# Table of formation energy, band gap, lattice parameter a and density: crystals of space group Imm2 that contain nitrogen

For 11 crystals of space group Imm2 that contain nitrogen, the formation energy, band gap, lattice parameter a and density were calculated with LDA, using CP2K. The values are collected below.

```
crystal,formation energy (eV/atom),band gap (eV),a (Å),density (g/cm³)
Bi3N5,1.13,0.00,3.49,9.77
GaIn4N5,-0.29,0.00,3.43,6.91
Sc2GaIn2N5,-0.96,1.15,3.16,6.79
YSc2In2N5,-1.35,0.87,3.25,6.55
ScAlGaN3,-1.40,1.56,2.98,5.36
P3N5,-0.66,2.45,2.61,3.72
B3PN2,-0.81,0.64,2.75,3.38
InB7PN7,-0.13,0.00,2.64,3.11
GaB7PN7,-0.43,0.00,2.62,2.79
Al3P2N,-0.85,0.24,3.57,2.70
AlB7PN7,-0.55,0.00,2.60,2.40
```

On the whole, the band gap falls as the formation energy rises: where the formation energy is higher, the band gap tends to be smaller. Compare P3N5 and YSc2In2N5: the formation energy is −0.66 eV/atom for P3N5 and −1.35 eV/atom for YSc2In2N5, while the band gap is 2.45 eV and 0.87 eV. So here the higher formation energy goes with the larger band gap.